# Computed maximum zone-centre phonon frequency without LO shift and mean nearest-neighbour distance of crystals of space group P-3m1

Using UPET with PET-MAD-S 1.6+D3(BJ), we computed the maximum zone-centre phonon frequency without LO shift and mean nearest-neighbour distance of 16 crystals of space group P-3m1. The results are listed in the table. No calculation was needed for the mean atomic mass, as it was obtained from the formula of each crystal.

| crystal | max. phonon at Γ, no LO shift (cm⁻¹) | mean nearest-neighbour distance (Å) | mean atomic mass (u) |
|---|---|---|---|
| Bi3Te2S | 221 | 2.98 | 152.4 |
| Mg3Sb2 | 256 | 2.86 | 63.3 |
| ZrSn3Se8 | 258 | 2.70 | 89.9 |
| ZnCd2Cl6 | 259 | 2.58 | 55.9 |
| Rb4TiPtBr12 | 286 | 2.74 | 85.8 |
| In2SeS | 289 | 2.58 | 85.2 |
| Hf3Se2S4 | 318 | 2.57 | 91.3 |
| SnSeS | 338 | 2.63 | 76.6 |
| Rb4TiPtCl12 | 360 | 2.59 | 56.1 |
| HfTiS4 | 375 | 2.48 | 59.1 |
| TiSnS4 | 385 | 2.50 | 49.1 |
| WSeS | 417 | 2.45 | 98.3 |
| BaZn2F6 | 567 | 2.09 | 42.5 |
| Hf2SnO6 | 598 | 2.18 | 63.5 |
| BaMg2F6 | 616 | 2.12 | 33.3 |
| Rb4TiPtH12 | 2164 | 2.00 | 33.2 |

The highest maximum zone-centre phonon frequency without LO shift in the table was found for Rb4TiPtH12, at 2164 cm⁻¹, while the lowest maximum zone-centre phonon frequency without LO shift was that of Bi3Te2S, at 221 cm⁻¹. I found that a higher maximum zone-centre phonon frequency without LO shift usually went together with a smaller mean nearest-neighbour distance. This did not hold for SnSeS and ZnCd2Cl6. The maximum zone-centre phonon frequency without LO shift of SnSeS was higher, 338 cm⁻¹ against 259 cm⁻¹, yet its mean nearest-neighbour distance was larger, 2.63 Å against 2.58 Å. The 3 crystals that contain rubidium had a mean maximum zone-centre phonon frequency without LO shift of 937 cm⁻¹, while the mean for the remaining crystals was 377 cm⁻¹.